### Table of electron affinity and minimum direct gap: films with (001) faces

The table collects calculated electron affinity and minimum direct gap for 7 films with (001) faces. The method was PBE+D3(BJ), and the program CP2K.

| crystal | crystal structure | film | electron affinity (eV) | minimum direct gap (eV) |
|---|---|---|---|---|
| MgO(001) | rock salt | 12.7 Å | 1.522 | 3.71 |
| SrS(001) | rock salt | 9.0 Å | 1.572 | 2.94 |
| CsGaS2(001) | C2/c | 8.3 Å | 2.682 | 2.56 |
| TeO2(001) | P4_32_12 | 5.6 Å | 5.242 | 1.01 |
| AlInO3(001) | C2/m | 11.7 Å | 5.639 | 0.92 |
| GeSn(001) | Pmma | 6.3 Å, H-capped | 4.363 | 0.61 |
| SrCuO2(001) | Cmcm | 3.9 Å | 3.771 | 0.55 |

There is a tendency for electron affinity and minimum direct gap to run in opposite directions: a larger electron affinity generally comes with a smaller minimum direct gap. An exception is TeO2(001): its electron affinity is larger than that of SrCuO2(001) (5.242 eV against 3.771 eV), yet its minimum direct gap is larger (1.01 eV against 0.55 eV).